# Calculated shear modulus, elastic constant C12 and elastic constant C44 for elemental crystals

Calculated shear modulus, elastic constant C12 and elastic constant C44 are given for 9 elemental crystals. The calculations were done with r2SCAN+rVV10 in the unnamed code.

```
crystal	shear modulus (GPa)	C12 (GPa)	C44 (GPa)
Si (I4/mmm)	49.80	61.18	54.76
Ti (bcc)	10.96	83.52	5.08
Ag (fcc)	33.50	101.93	51.25
Fe (bcc)	70.04	152.87	104.45
Au (fcc)	21.91	159.59	31.72
Mo (bcc)	129.11	167.08	108.35
Co (fcc)	115.09	183.14	176.98
W (bcc)	163.72	209.38	155.81
Ir (fcc)	250.13	256.12	290.21
```

When the crystals are compared, a higher elastic constant C12 is usually matched by a higher shear modulus. Au is an exception. Its elastic constant C12 is higher than that of Si (159.59 GPa against 61.18 GPa). Yet its shear modulus, 21.91 GPa, is lower than that of Si, 49.80 GPa. Of all entries, the elastic constant C12 of Ir is highest (256.12 GPa). That of Si is lowest (61.18 GPa).